**Results for crystals of two elements: elastic constant C12, estimated Vickers hardness and longitudinal speed of sound**

We consider 12 crystals of two elements. Their elastic constant C12, estimated Vickers hardness and longitudinal speed of sound were computed in VASP at the r2SCAN+D3(BJ) level and are listed below.

| crystal | structure | C12 (GPa) | estimated Vickers hardness (GPa) | longitudinal speed of sound (km/s) |
|---|---|---|---|---|
| InSb | zinc blende | 36 | 3 | 3.66 |
| GaSb | zinc blende | 39 | 5 | 4.18 |
| AlSb | wurtzite | 39 | 5 | 4.86 |
| GaSb | wurtzite | 40 | 5 | 4.27 |
| AlSb | zinc blende | 43 | 5 | 4.89 |
| InAs | zinc blende | 47 | 4 | 4.19 |
| AlAs | zinc blende | 58 | 7 | 6.10 |
| AlP | zinc blende | 70 | 8 | 8.28 |
| BP | zinc blende | 76 | 27 | 11.68 |
| SnC | zinc blende | 104 | 14 | 6.28 |
| InN | wurtzite | 113 | 9 | 5.62 |
| SiC | zinc blende | 137 | 31 | 12.48 |

Crystals with a higher longitudinal speed of sound tend to have a higher estimated Vickers hardness as well. The rule is not strict. Not every pair follows this. InAs has a longitudinal speed of sound of 4.19 km/s, and GaSb (zinc blende) one of 4.18 km/s. The estimated Vickers hardness of InAs is lower, however, at 4 GPa compared with 5 GPa.